Below are 13 films that contain magnesium with their minimum direct gap and ionisation energy. I computed every value in CP2K 2026.2 at the PBE level.

| crystal | crystal structure | film | minimum direct gap (eV) | ionisation energy (eV) |
|---|---|---|---|---|
| Mg4TeSe3(11-20) | R3m | 4.3 Å | 2.92 | 6.0 |
| Li2MgGe2Sn(11-20) | R3m | 4.5 Å | 0.44 | 4.1 |
| MgZn3O4(010) | Cm | 4.9 Å | 1.88 | 5.9 |
| Mg2Zn3SnSe3S3(10-10) | P31m | 12.1 Å | 1.54 | 4.9 |
| MgCdSeS(11-20) | R3m | 8.4 Å | 2.17 | 6.2 |
| MgTiO3(0001) | R-3 | 18.7 Å | 2.50 | 4.3 |
| MgZnCdTe3(11-20) | P3m1 | 4.5 Å | 2.36 | 5.5 |
| MgZnO2(100) | Pmn2_1 | 6.6 Å | 2.18 | 5.8 |
| Mg2Zn3O5(100) | C2/m | 10.2 Å | 1.63 | 5.2 |
| MgTa2O6(100) | P4_2/mnm | 7.2 Å | 3.22 | 8.1 |
| MgHfN2(110) | I-42d | 6.9 Å | 1.15 | 3.7 |
| MgScGaO4(11-20) | R3m | 5.0 Å | 3.02 | 5.7 |
| Sr2MgWO6(100) | I4/m | 11.3 Å | 2.08 | 5.4 |

- I find the highest ionisation energy for MgTa2O6(100) (8.1 eV) and the lowest ionisation energy for MgHfN2(110) (3.7 eV).
- Most crystals with a larger minimum direct gap also come out with a higher ionisation energy.
- Against this tendency, the ionisation energy of MgTiO3(0001) (4.3 eV) is lower than that of MgZn3O4(010) (5.9 eV), although MgTiO3(0001) has a larger minimum direct gap (2.50 eV against 1.88 eV).
- The tendency likewise fails for MgScGaO4(11-20) against MgCdSeS(11-20). The minimum direct gap is larger for MgScGaO4(11-20) (3.02 eV) than for MgCdSeS(11-20) (2.17 eV), while the ionisation energy is lower for MgScGaO4(11-20) (5.7 eV) than for MgCdSeS(11-20) (6.2 eV).